# Minimum direct gaps of crystals of space group Amm2

For this exercise I calculated the minimum direct gaps of 11 crystals of space group Amm2 with PBE+U, running SIESTA, and collected the results in the table below. The crystal structures come from an earlier relaxation with PBEsol. Only the mean atomic mass is not a calculated result here. The formula determines it.

```
crystal    mean atomic mass (u)  minimum direct gap (eV)
BaCaTi2O6                 36.91                     2.91
SrTiO3                    36.70                     2.71
KLaHf2O6                  63.10                     3.76
BaTi2SnO6                 44.78                     2.33
BaSrTi2O6                 41.67                     2.74
KLaZr2O6                  45.64                     3.49
BaTi2PbO6                 53.63                     2.87
BaSrZr2O6                 50.34                     3.52
Sr2ZrTiO6                 41.03                     3.37
KHf2BiO6                  70.11                     3.92
KScHf2O6                  53.70                     3.67
```

As a rule, where the mean atomic mass is higher, the minimum direct gap is larger too. There are exceptions, such as BaTi2SnO6 and BaCaTi2O6: BaTi2SnO6 has the higher mean atomic mass (44.78 u against 36.91 u), yet its minimum direct gap is smaller (2.33 eV against 2.91 eV).

BaTi2PbO6 and KLaZr2O6 do not follow the tendency either: BaTi2PbO6 has the higher mean atomic mass (53.63 u against 45.64 u), yet its minimum direct gap is smaller (2.87 eV against 3.49 eV). I find BaTi2PbO6 and KScHf2O6 nearly matched in mean atomic mass (53.63 u, 53.70 u), while their minimum direct gap values (2.87 eV, 3.67 eV) are clearly different.